# Calculated longitudinal speed of sound and volume per atom for crystals of two elements

For 9 crystals of two elements, I calculated longitudinal speed of sound and volume per atom with rVV10 in Quantum ESPRESSO 7.5, and the table collects them.

| crystal | structure | longitudinal speed of sound (km/s) | volume per atom (Å³) |
|---|---|---|---|
| LaIn | CsCl type | 3.40 | 31.23 |
| CdS | zinc blende | 4.09 | 26.01 |
| InN | rock salt | 5.82 | 13.39 |
| AlRh | CsCl type | 6.24 | 13.81 |
| MgS | zinc blende | 6.43 | 22.98 |
| MgO | rock salt | 9.47 | 9.61 |
| ScN | rock salt | 9.80 | 11.61 |
| BP | zinc blende | 11.33 | 11.95 |
| BN | wurtzite | 15.91 | 6.06 |

The highest longitudinal speed of sound in the table belongs to BN at 15.91 km/s, and the lowest to LaIn at 3.40 km/s. Mostly, the crystals with a larger volume per atom show a lower longitudinal speed of sound. An exception shows up with MgS, whose volume per atom of 22.98 Å³ is larger than that of InN (13.39 Å³). Its longitudinal speed of sound, 6.43 km/s, is nonetheless higher than the 5.82 km/s of InN. For the 3 entries that contain nitrogen, the mean longitudinal speed of sound comes to 10.51 km/s. The remaining crystals average 6.83 km/s.